For 12 crystals that contain silicon, we collect here the volume per atom and formation energy as obtained from PBE calculations carried out in the unnamed plane-wave code. Volumes from PBE tend to be a little larger than measured ones, so the densities come out slightly low. These results do not establish that each crystal can actually be made. Some of the structures considered exist only on paper.

```
crystal        structure  volume per atom (Å³)  formation energy (eV/atom)
SiGe2Pb            P-4m2                  27.1                        0.22
Si2Sn2Se7S            P1                  30.5                       -0.40
ZrWMo2Si4           Pmm2                  15.7                       -0.22
Co5Pd3Si8             Cm                  13.0                       -0.53
Ti3VSi4             Pmmm                  14.2                       -0.47
Al4Si2GeSnO14         Cm                  11.1                       -2.48
VWSi2Ge2            Amm2                  14.2                       -0.19
Ti2Co2MoSi3         Cmcm                  13.4                       -0.70
Nb3Co2NiSi3         P3m1                  15.2                       -0.34
Ti2V2SiGe           P4mm                  14.9                       -0.62
Ni3PdSi4          P2_1/m                  13.0                       -0.49
Si2Ge3Sn3           P3m1                  27.4                        0.10
```

On the whole, the formation energy is higher where the volume per atom is larger, although the trend is not strict. Not every pair follows this pattern. Although Si2Sn2Se7S has a larger volume per atom than VWSi2Ge2, 30.5 Å³ versus 14.2 Å³, its formation energy of -0.40 eV/atom is lower than that of VWSi2Ge2, which is -0.19 eV/atom. The comparison of Ti2V2SiGe with Ni3PdSi4 gives a further case of this kind. With a volume per atom of 14.9 Å³, Ti2V2SiGe lies above Ni3PdSi4 at 13.0 Å³, and still its formation energy (-0.62 eV/atom) is lower than that of Ni3PdSi4 (-0.49 eV/atom). The mean volume per atom is 23.0 Å³ among the 3 crystals that contain tin and 15.6 Å³ among the remaining ones. The largest volume per atom in the table belongs to Si2Sn2Se7S (30.5 Å³), and the smallest to Al4Si2GeSnO14 (11.1 Å³).